Computed effective hole mass, minimum direct gap and effective electron mass across crystals of three elements

So far, 19 crystals of three elements have been calculated with LDA in CP2K, and their effective hole mass, minimum direct gap and effective electron mass are listed in the table. All structures come from an earlier relaxation with PBEsol. Only the mean atomic mass does not come from the calculations, since it follows directly from the formula.

```
crystal            hole mass (mₑ)  minimum direct gap (eV)  mean atomic mass (u)  electron mass (mₑ)
Sc2GaN3 (P3m1)                3.4                     2.39                 33.61                0.32
ScGaO3 (C2/c)                 2.4                     2.79                 32.54                0.45
Y2GaN3 (P3m1)                 2.2                     1.51                 48.26                0.28
Al3InO6 (R3)                  2.2                     3.70                 29.18                0.36
CuScO2 (P6_3/mmc)             2.0                     2.31                 35.12                1.03
ScGaO3 (R3c)                  1.9                     3.86                 32.54                0.49
Al5Ga2N7 (R3m)                0.8                     3.07                 26.60                0.39
Al5GaN6 (P3m1)                0.8                     3.52                 24.06                0.31
MgZn3O4 (P3m1)                0.8                     1.03                 35.56                0.19
VGaC2 (P6_3mc)                0.7                     1.02                 36.17                0.65
Si7SnC8 (Pm)                  0.7                     1.71                 25.71                0.34
Cu2BrCl (Pmc2_1)              0.5                     0.41                 60.61                0.14
Sc2AlN3 (Cmc2_1)              0.4                     0.68                 26.49                0.48
B3AsN2 (I-4m2)                0.4                     0.98                 22.56                0.29
InAlN2 (R3m)                  0.4                     0.93                 42.45                0.14
Ga2InN3 (P3m1)                0.3                     0.36                 49.38                0.09
CaMg2Sb2 (P-3m1)              0.2                     1.27                 66.44                0.27
Al3In2As5 (Imm2)              0.1                     0.78                 68.52                0.06
Ga5As4P (R3m)                 0.1                     0.45                 67.93                0.03
```

Taking the 5 crystals that contain scandium separately, their mean effective hole mass is 2.0 mₑ, and that of the others 0.7 mₑ. Where the effective hole mass is larger, the minimum direct gap is usually larger too. Against this trend, Sc2GaN3 has a larger effective hole mass than ScGaO3 (R3c) (3.4 mₑ and 1.9 mₑ), but its minimum direct gap of 2.39 eV is smaller than the 3.86 eV of ScGaO3 (R3c).